The table below has 7 crystals of four elements in it. The columns are mean nearest-neighbour distance and minimum optical phonon frequency. None of it is measured. It all comes from CHGNet 0.3.0 runs in the chgnet package.

```
crystal      structure  mean nearest-neighbour distance (Å)  min. optical phonon at Γ (cm⁻¹)
Li2NbVO6            R3                               1.8824                           151.46
HfTi2TaO8         Cmmm                               2.0082                           -42.17
K2La2Hf3O10     I4/mmm                               2.1675                           -94.24
Ti2NbVO8          C2/m                               1.9864                          -103.87
LaSc2BiO6          R32                               2.1513                          -165.31
La2LuAlO6       P4/mmm                               2.1026                          -216.21
PbSbNO2         P4/mmm                               2.2199                          -272.20
```

For the mean nearest-neighbour distance, the two ends are PbSbNO2 at 2.2199 Å and Li2NbVO6 at 1.8824 Å. Put the minimum optical phonon frequency next to the mean nearest-neighbour distance. Mostly, when one goes up, the other goes down. But look at K2La2Hf3O10 and La2LuAlO6. K2La2Hf3O10 has the higher minimum optical phonon frequency, -94.24 cm⁻¹ against -216.21 cm⁻¹. Yet its mean nearest-neighbour distance is larger: 2.1675 Å against 2.1026 Å. The table lists phonon frequencies. A negative number in it is really an imaginary frequency. And an imaginary frequency means the structure isn't stable in this form.